# The density of states near the Fermi level and net spin moment per atom of crystals that contain ruthenium as calculated

The table below lists 8 crystals that contain ruthenium together with their density of states near the Fermi level and net spin moment per atom, all of which were calculated with PBEsol in VASP. A calculation of this sort does not establish that a crystal can be made, and some of the crystals considered here exist only on paper.

| crystal | DOS within 0.2 eV of the Fermi level (states/eV per atom) | net moment per atom (μB) |
|---|---|---|
| Fe2NiRu (P2/m) | 1.342 | 1.1 |
| YRu3Sn2 (P6/mmm) | 1.044 | 0.1 |
| ZrMn2Ru4Mo (R-3m) | 0.717 | 1.0 |
| FeRuSb2O6 (Cm) | 0.661 | 0.5 |
| GaRu6Sn (P-6m2) | 1.465 | 0.2 |
| Ru2Ge3 (I4/mmm) | 0.751 | 0.2 |
| SrRuO3 (Imma) | 0.500 | 0.4 |
| KLaNbRuO6 (F-43m) | 0.394 | 0.1 |

The density of states near the Fermi level does not appear to follow the net spin moment per atom in any clear way for these crystals. The density of states near the Fermi level ranges from 0.394 states/eV per atom for KLaNbRuO6 up to 1.465 states/eV per atom for GaRu6Sn, so these two crystals mark the lowest and the highest density of states near the Fermi level in the table. The 3 crystals that contain oxygen have a mean density of states near the Fermi level of 0.518 states/eV per atom, compared with 1.064 states/eV per atom for the remaining ones.